Table of maximum shift of a host atom, defect formation energy and outward shift of the neighbours for aluminium vacancies

This table collects calculated maximum shift of a host atom, defect formation energy and outward shift of the neighbours for 12 aluminium vacancies, obtained with PET-OMat-S+D3(BJ) in UPET.

| crystal | crystal structure | defect | max. shift of a host atom (Å) | defect formation energy (eV) | mean outward shift of neighbours (Å) |
|---|---|---|---|---|---|
| Al3In3Sb4As2 | P3m1 | Al vacancy (site 2 of 3), cell of 47 atoms | 0.6 | 2.4 | -0.248 |
| ZnAl6SiN8 | Pm | Al vacancy (site 1 of 4), cell of 31 atoms | 0.2 | 9.5 | 0.175 |
| Al3InN4 | Cm | Al vacancy (site 1 of 3), cell of 31 atoms | 0.4 | 8.9 | 0.262 |
| Al4GaP5 | Imm2 | Al vacancy (site 1 of 2), cell of 29 atoms | 0.2 | 5.2 | -0.177 |
| Al4AsP3 | Cm | Al vacancy (site 2 of 4), cell of 31 atoms | 0.2 | 5.4 | -0.135 |
| AlGaO3 | R32 | Al vacancy, cell of 39 atoms | 0.2 | 12.0 | 0.173 |
| NaAlSi2O6 | C2/c | Al vacancy, cell of 39 atoms | 0.3 | 13.3 | 0.193 |
| Al4SeS3 | P3m1 | Al vacancy (site 3 of 4), cell of 31 atoms | 1.3 | 2.6 | -0.646 |
| Al2InN3 | Cmc2_1 | Al vacancy (site 1 of 2), cell of 23 atoms | 0.2 | 9.1 | 0.225 |
| Al2AsP | P-4m2 | Al vacancy, cell of 31 atoms | 0.4 | 4.6 | -0.243 |
| AlInSbP | R3m | Al vacancy, cell of 27 atoms | 0.5 | 2.5 | -0.429 |
| AlSbSe3 | P3m1 | Al vacancy, cell of 34 atoms | 0.2 | 1.8 | -0.032 |

Among these crystals, the outward shift of the neighbours is largest for the Al vacancy in Al3InN4 (0.262 Å) and smallest for the Al vacancy in Al4SeS3 (-0.646 Å). The outward shift of the neighbours and the defect formation energy tend to rise together across the table. The Al vacancy in Al3InN4 has a larger outward shift of the neighbours than the Al vacancy in AlGaO3, 0.262 Å against 0.173 Å. Its defect formation energy is nevertheless lower, 8.9 eV against 12.0 eV. A similar exception appears for the Al vacancy in AlSbSe3 relative to the Al vacancy in Al4SeS3. Its outward shift of the neighbours is larger (-0.032 Å against -0.646 Å), while its defect formation energy is lower (1.8 eV against 2.6 eV). The mean outward shift of the neighbours is 0.221 Å for the 3 crystals that contain nitrogen and -0.172 Å for the others. The defects considered here are neutral. Defect energies are given for exchange of atoms with the pure elements.